### Computed density of states near the Fermi level, distance to the site's neighbours and change in volume per atom for a set of point defects in crystals that contain arsenic

For 10 point defects in crystals that contain arsenic, the density of states near the Fermi level, distance to the site's neighbours and change in volume per atom were determined by calculation. The method was PBEsol and the code was GPAW 26.7.0.

| crystal | crystal structure | defect | DOS within 0.4 eV of the Fermi level (states/eV per atom) | mean distance to neighbours (Å) | change in volume (%) |
|---|---|---|---|---|---|
| GaMoAs | I4mm | 20% Pb | 0.470 | 3.10 | 9.799 |
| Al3InAs4 | I4/mmm | Si-doped, cell of 32 atoms | 0.388 | 2.58 | −0.297 |
| In2Pt8As | P4/mmm | 12.5% Ag | 0.289 | 2.84 | 0.873 |
| Ga2SbAs | R3m | Te-doped, cell of 28 atoms | 0.127 | 2.71 | 1.248 |
| Sc2ZrAs2Se2 | Pmmm | 12.5% Sn, +4.5% biaxial strain in the (010) plane | 0.459 | 2.83 | 0.828 |
| MnCuAs | P4/nmm | Co-doped, cell of 24 atoms | 0.457 | 2.47 | −1.113 |
| SrCu2As2 | P-3m1 | 8.33% S | 0.620 | 2.40 | −0.790 |
| ZrCuSiAs | P4/nmm | P-doped, cell of 32 atoms | 0.191 | 2.56 | −0.715 |
| Cu2As | P4/nmm | 25% P | 0.325 | 2.52 | −2.167 |
| Re4As6S3 | R3m | V-doped, cell of 26 atoms | 0.297 | 2.54 | −0.125 |

The change in volume per atom is largest for GaMoAs with 20% Pb, at 9.799 %, and smallest for Cu2As with 25% P, at −2.167 %. A larger change in volume per atom is, for the most part, accompanied by a larger distance to the site's neighbours. Comparing SrCu2As2 with 8.33% S with Cu2As with 25% P illustrates a departure from the trend. With a change in volume per atom of −0.790 % against −2.167 %, SrCu2As2 with 8.33% S might be expected to follow the pattern, yet its distance to the site's neighbours of 2.40 Å is smaller than the 2.52 Å found for Cu2As with 25% P. Averaged over the 4 crystals that contain copper, the change in volume per atom is −1.196 %. For the other crystals the mean is 2.054 %.